For 17 point defects in crystals that contain titanium, the outward shift of the neighbours, defect formation energy and maximum shift of a host atom were calculated with PBEsol, using VASP, and are summarised in the table.

\begin{tabular}{lrrrrr}
\hline
crystal & crystal structure & defect & mean outward shift of neighbours (Å) & defect formation energy (eV) & max. shift of a host atom (Å) \\
\hline
Ti2NbWO8 & Cmmm & O vacancy (next to 2 Ti and 1 W), cell of 23 atoms & -0.17 & 5.93 & 0.52 \\
Hf3TiO8 & I-42m & O vacancy (4-fold site), cell of 23 atoms & -0.15 & 5.82 & 0.20 \\
Sr2TiNbO6 & P4/mmm & O vacancy (next to 2 Nb), cell of 29 atoms & -0.09 & 6.35 & 0.14 \\
TiSn3SeS7 & Cm & Se-on-Sn antisite (next to 6 S), cell of 24 atoms & -0.06 & 1.76 & 0.09 \\
BaTiO3 & P4mm & Ti-on-Ba antisite, cell of 40 atoms & -0.05 & 2.58 & 0.19 \\
TiTaAl6 & Cmmm & Al vacancy (site 2 of 3), cell of 31 atoms & -0.05 & 2.78 & 0.15 \\
Hf3TiNbC5 & R3m & Ti-on-Hf antisite (site 1 of 3), cell of 30 atoms & -0.04 & 0.42 & 0.05 \\
TiBe12 & I4/mmm & Be vacancy (10-fold site), cell of 25 atoms & -0.02 & 1.62 & 0.08 \\
ZrTi3Si8 & Cm & Si-on-Ti antisite (site 1 of 2), cell of 24 atoms & 0.01 & 4.32 & 0.14 \\
TiWN & P3m1 & Ti vacancy, cell of 26 atoms & 0.01 & 3.47 & 0.05 \\
Sr2TiMnO6 & Fm-3m & O vacancy, cell of 39 atoms & 0.05 & 3.58 & 0.13 \\
ZrTi3N4 & Pm-3m & Zr-on-Ti antisite, cell of 32 atoms & 0.06 & 0.06 & 0.06 \\
HfTi2N3 & I4/mmm & Ti vacancy, cell of 29 atoms & 0.08 & 2.98 & 0.14 \\
Zr3Hf2TiN6 & P3m1 & Ti vacancy, cell of 47 atoms & 0.10 & 3.51 & 0.10 \\
HfTi2GeO8 & Pmmm & Ti vacancy (site 2 of 2), cell of 35 atoms & 0.17 & 15.25 & 0.23 \\
TiIrSi2 & P2\_1/m & Ir-on-Si antisite (6-fold site), cell of 32 atoms & 0.17 & 0.66 & 0.58 \\
ZrTiPb2O6 & Pmm2 & O vacancy (next to 2 Ti), cell of 29 atoms & 0.19 & 4.66 & 0.23 \\
\hline
\end{tabular}

A clear connection between the defect formation energy and the outward shift of the neighbours is not apparent in these data. The 3 crystals that contain niobium have a mean outward shift of the neighbours of -0.10 Å, the others one of 0.04 Å. The energies listed are for neutral defects, with the pure elements as the source and sink of atoms.